### A table of effective electron mass and minimum direct gap for crystals that contain antimony

We calculated the effective electron mass and minimum direct gap of 9 crystals that contain antimony with LDA, using FLEUR, and collected the results in the table. The structures used here come from an earlier relaxation with PBEsol, a different method.

\begin{tabular}{lrr}
\hline
crystal & electron mass (mₑ) & minimum direct gap (eV) \\
\hline
BaSb2O6 (P-31m) & 0.419 & 3.116 \\
SrSb2O6 (P-31m) & 0.395 & 3.176 \\
Li3Sb (Fm-3m) & 0.370 & 2.428 \\
Ca2AlSbO6 (Fm-3m) & 0.337 & 2.651 \\
BaMg2Sb2 (P-3m1) & 0.316 & 1.468 \\
CaMg2Sb2 (P-3m1) & 0.293 & 1.317 \\
Sr2SbCl (P3m1) & 0.261 & 1.079 \\
TaSbN2O (Fmmm) & 0.209 & 0.354 \\
Mg2SbCl (P3m1) & 0.185 & 0.750 \\
\hline
\end{tabular}

Compare the minimum direct gap and effective electron mass columns: a larger minimum direct gap tends to go with a larger effective electron mass. Not every pair follows this. For SrSb2O6 and BaSb2O6 the minimum direct gap is 3.176 eV and 3.116 eV, and the effective electron mass is 0.395 mₑ and 0.419 mₑ, so SrSb2O6 has the larger minimum direct gap but the smaller effective electron mass. The largest effective electron mass in the table belongs to BaSb2O6 (0.419 mₑ), the smallest to Mg2SbCl (0.185 mₑ).